Calculated density of states near the Fermi level and maximum atomic spin moment of films with (001) faces that contain iron

Using FLEUR MaX-R8.1 and WC, we calculated the density of states near the Fermi level and maximum atomic spin moment of 11 films with (001) faces that contain iron, and the table that follows lists them for each crystal. The structures entering these calculations come from an earlier relaxation with PBEsol.

```
crystal,crystal structure,film,DOS within 0.2 eV of the Fermi level (states/eV per atom),max. spin moment of an atom (μB)
MgFe2O3(001),–,"13 Å, Fe at the surface",0.5,3.5
AlIn2Fe4(001),–,"10 Å, In at the surface",0.7,2.3
Al3Fe4(001),–,"10 Å, Al at the surface",0.7,2.0
MgFeNiO3(001),–,"13 Å, Ni at the surface",0.5,3.6
AlFe4Si2(001),–,"10 Å, Si at the surface",0.6,2.1
Al3Fe2(001),I4/mmm,21.4 Å,0.9,0.0
MnFe2(001),Fmmm,11.9 Å,1.2,2.2
Fe4Co(001),I4/mmm,21.1 Å,1.0,2.9
Fe(001),fcc,3.6 Å,0.9,2.6
AlGa2Fe4(001),–,"10 Å, Ga at the surface",0.7,2.1
FeCo2(001),–,"8 Å, Fe at the surface",1.0,2.7
```

For this set of crystals, the density of states near the Fermi level neither rises nor falls in any recognisable way with the maximum atomic spin moment. If we split the table into the 5 crystals that contain aluminium and the remaining ones, the mean maximum atomic spin moment is 1.7 μB for the first group and 2.9 μB for the second.